Calculated band gap, lattice parameter a, shear modulus and effective electron mass for crystals of space group R3 that contain oxygen

Each row of the table is one of 14 crystals of space group R3 that contain oxygen, and the columns give the band gap, lattice parameter a, shear modulus and effective electron mass. These numbers were not measured but calculated, with PBEsol in the unnamed plane-wave code.

| crystal | band gap (eV) | a (Å) | shear modulus (GPa) | electron mass (mₑ) |
|---|---|---|---|---|
| PbSb2O6 | 1.0 | 5.62 | 26.7 | 1.04 |
| Mg2Zn3CdO6 | 1.2 | 5.74 | 36.9 | 0.20 |
| Li7SbO6 | 3.8 | 5.55 | 57.2 | 0.65 |
| MgZnSn2O6 | 2.0 | 5.29 | 63.5 | 0.24 |
| CaMgSn2O6 | 2.7 | 5.41 | 65.2 | 0.31 |
| Sc3InO6 | 3.9 | 5.36 | 77.0 | 0.58 |
| MgZnGe2O6 | 3.0 | 4.97 | 80.6 | 0.28 |
| LuAl2GaO6 | 4.2 | 5.07 | 92.7 | 0.36 |
| TiZn2GeO6 | 2.6 | 5.05 | 95.5 | 1.57 |
| Mg2TiSiO6 | 3.5 | 4.92 | 100.9 | 2.08 |
| MgZnSi2O6 | 4.6 | 4.75 | 101.1 | 0.38 |
| ScAl2InO6 | 3.5 | 5.11 | 101.2 | 0.41 |
| YAl3O6 | 5.0 | 5.02 | 105.7 | 0.43 |
| Al3InO6 | 3.7 | 4.96 | 116.0 | 0.36 |

As a rule, crystals with a higher shear modulus have a smaller lattice parameter a, though the rule does not hold in every case. One exception is given by ScAl2InO6 and MgZnGe2O6, with values of shear modulus of 101.2 GPa and 80.6 GPa and values of lattice parameter a of 5.11 Å and 4.97 Å. Here the crystal with the higher shear modulus, ScAl2InO6, has the larger lattice parameter a. Likewise, YAl3O6 and Mg2TiSiO6 do not fit the tendency. The shear modulus of YAl3O6 (105.7 GPa) is higher than that of Mg2TiSiO6 (100.9 GPa), while the lattice parameter a of YAl3O6 (5.02 Å) is larger than the lattice parameter a of Mg2TiSiO6 (4.92 Å). Of all the crystals in the table, Al3InO6 has the highest shear modulus, at 116.0 GPa, and PbSb2O6 has the lowest shear modulus, at 26.7 GPa. We can split the table into two groups. The 4 crystals that contain aluminium have an average shear modulus of 103.9 GPa, and the other crystals average 70.5 GPa.